**Calculated elastic constant C33, shear modulus, elastic constant C12 and formation energy of crystals that contain phosphorus**

For 13 crystals that contain phosphorus, the elastic constant C33, shear modulus, elastic constant C12 and formation energy were calculated with PET-OMAD-S using UPET 0.3.1, and the results are collected in the following table.

<table>
<tr><th>crystal</th><th>structure</th><th>C33 (GPa)</th><th>shear modulus (GPa)</th><th>C12 (GPa)</th><th>formation energy (eV/atom)</th></tr>
<tr><td>Ca6SbPCl6</td><td>P4/mmm</td><td>92.2</td><td>25</td><td>11.65</td><td>-1.9783</td></tr>
<tr><td>V2WP3</td><td>P-62c</td><td>441.0</td><td>132</td><td>106.05</td><td>-0.8276</td></tr>
<tr><td>Al4P2S3</td><td>P-6m2</td><td>148.8</td><td>23</td><td>84.90</td><td>-0.5261</td></tr>
<tr><td>NaLiAsPN4</td><td>I-4</td><td>121.1</td><td>62</td><td>35.35</td><td>-0.4492</td></tr>
<tr><td>Ga5BP2N4</td><td>P3m1</td><td>334.1</td><td>79</td><td>100.25</td><td>-0.4058</td></tr>
<tr><td>B2PN</td><td>R3m</td><td>611.1</td><td>174</td><td>91.97</td><td>-0.3795</td></tr>
<tr><td>Al4SbAs2P</td><td>I-42m</td><td>97.7</td><td>36</td><td>48.84</td><td>-0.3704</td></tr>
<tr><td>AlGa2In2P5</td><td>I-4m2</td><td>107.1</td><td>37</td><td>32.11</td><td>-0.3354</td></tr>
<tr><td>ZnIn4P4S</td><td>R3m</td><td>120.9</td><td>30</td><td>43.29</td><td>-0.2923</td></tr>
<tr><td>Ga4SbAsP2</td><td>I-42m</td><td>101.8</td><td>39</td><td>48.88</td><td>-0.2747</td></tr>
<tr><td>Be2GeSnP4</td><td>I-4</td><td>128.6</td><td>50</td><td>55.77</td><td>-0.2469</td></tr>
<tr><td>Ga3B2Sb2P3</td><td>R3m</td><td>184.2</td><td>40</td><td>56.65</td><td>0.0198</td></tr>
<tr><td>InBP2</td><td>P3m1</td><td>243.6</td><td>45</td><td>50.86</td><td>0.1285</td></tr>
</table>

Where the elastic constant C33 is higher, the elastic constant C12 is mostly higher too. Against this trend, NaLiAsPN4 has a higher elastic constant C33 than Ga4SbAsP2 (121.1 GPa and 101.8 GPa), but an elastic constant C12 that is lower, 35.35 GPa as opposed to 48.88 GPa. At one end of the range lies V2WP3, with an elastic constant C12 of 106.05 GPa. At the other lies Ca6SbPCl6, with 11.65 GPa. The 4 crystals that contain antimony have a mean elastic constant C12 of 41.51 GPa, the others one of 66.73 GPa.